### Results for crystals that contain iron: density of states near the Fermi level, net spin moment per atom and degree of spin polarisation near the Fermi level

Calculations with WC in SIESTA 5.4.2 gave the density of states near the Fermi level, net spin moment per atom and degree of spin polarisation near the Fermi level of 6 crystals that contain iron, which are listed in the table. The geometries came from an earlier relaxation with PBEsol. Mean atomic masses were taken from the chemical formulas, not from the calculations.

| crystal | structure | DOS within 0.2 eV of the Fermi level (states/eV per atom) | mean atomic mass (u) | net moment per atom (μB) | degree of spin polarisation (%) |
|---|---|---|---|---|---|
| Fe5Co4Ni | P4/mmm | 0.9 | 57.4 | 2.1 | 69.26 |
| FeNi6Pt | P4/mmm | 1.2 | 75.4 | 0.9 | 64.40 |
| Fe3Pd | Immm | 0.8 | 68.5 | 2.1 | 63.15 |
| BaLaFe2O6 | Fm-3m | 0.3 | 48.4 | 0.7 | 41.58 |
| FeNi | P4/mmm | 0.6 | 57.3 | 1.6 | 41.15 |
| Mn2Fe2Co | C2/m | 1.3 | 56.1 | 1.7 | 18.62 |

Across the table, the degree of spin polarisation near the Fermi level ranged from 18.62 % for Mn2Fe2Co to 69.26 % for Fe5Co4Ni. The degree of spin polarisation near the Fermi level mostly rose with the mean atomic mass across the table.

FeNi6Pt and Fe5Co4Ni went against this tendency. FeNi6Pt had the higher mean atomic mass (75.4 u against 57.4 u), yet its degree of spin polarisation near the Fermi level (64.40 %) was lower than that of Fe5Co4Ni (69.26 %). The mean atomic mass hardly differed between Fe5Co4Ni (57.4 u) and FeNi (57.3 u), while the degree of spin polarisation near the Fermi level did: 69.26 % against 41.15 %.